**Crystals of two elements compared by volume per atom and density of states near the Fermi level**

The table lists the volume per atom and density of states near the Fermi level of 18 crystals of two elements, which we calculate with PBE+SOC in the unnamed plane-wave code.

| crystal | structure | volume per atom (Å³) | DOS within 0.2 eV of the Fermi level (states/eV per atom) |
|---|---|---|---|
| TaW | Cmmm | 17.0 | 0.78 |
| BaSr3 | Fm-3m | 56.3 | 1.41 |
| WN | wurtzite | 11.9 | 0.69 |
| LiAu | CsCl type | 15.0 | 0.23 |
| BaCu | P6_3/mmc | 36.1 | 0.66 |
| TaN | wurtzite | 13.1 | 0.21 |
| HfH2 | I4/mmm | 8.7 | 0.17 |
| TiGe | I-4m2 | 17.3 | 0.38 |
| TiC | rock salt | 10.2 | 0.15 |
| SiGe | I-4m2 | 17.2 | 0.37 |
| TaMo | Cmmm | 16.9 | 0.72 |
| AgAu3 | Cu3Au type | 17.7 | 0.28 |
| TaSi2 | I4/mmm | 14.7 | 0.28 |
| BaCu | CsCl type | 30.8 | 0.97 |
| TaC | rock salt | 11.2 | 0.32 |
| TaRe | Cmmm | 16.4 | 0.50 |
| TaNb | Cmmm | 18.2 | 1.45 |
| ZrSi2 | I4/mmm | 16.5 | 0.80 |

Of all crystals listed, BaSr3 shows the largest volume per atom, at 56.3 Å³, while HfH2 shows the smallest, at 8.7 Å³. A larger volume per atom largely goes together with a higher density of states near the Fermi level, though not for every pair of crystals. Compared with WN, AgAu3 has a larger volume per atom (17.7 Å³ against 11.9 Å³) but a lower density of states near the Fermi level (0.28 states/eV per atom against 0.69 states/eV per atom), contrary to the trend.